The table below lists the gap between filled and empty levels and maximum atomic spin moment of 8 point defects in crystals that contain oxygen, which I calculated with r2SCAN in the unnamed code. I took the geometries from a prior relaxation with LDA.

\begin{tabular}{lrrrr}
\hline
crystal & crystal structure & defect & gap between filled and empty levels (eV) & max. spin moment of an atom (μB) \\
\hline
ZrGeO4 & F222 & As-doped, +1.5\% biaxial strain in the (110) plane, cell of 30 atoms & 1.28 & 0.3 \\
La2O3 & C2/m & N-doped, −2.4\% biaxial strain in the (10-10) plane, cell of 40 atoms & 1.05 & 0.7 \\
ZrTiO4 & I-4m2 & Sc-doped, −1\% biaxial strain in the (001) plane, cell of 30 atoms & 0.14 & 0.2 \\
La3LuO6 & Cm & La vacancy (site 3 of 3), cell of 29 atoms & 0.10 & 0.4 \\
ScZnInO4 & R3m & Zn-on-In antisite, cell of 28 atoms & 0.00 & 0.1 \\
Ti2NbVO8 & Cm & Pb-doped, cell of 36 atoms & 0.00 & 1.2 \\
Ba3GeO5 & I4/mcm & Ba vacancy (10-fold site), cell of 35 atoms & 0.00 & 0.5 \\
YScAl2O6 & R3 & Hg-doped, cell of 40 atoms & 0.00 & 0.1 \\
\hline
\end{tabular}

I could not identify a clear trend linking the gaps between filled and empty levels to the maximum atomic spin moments in this set.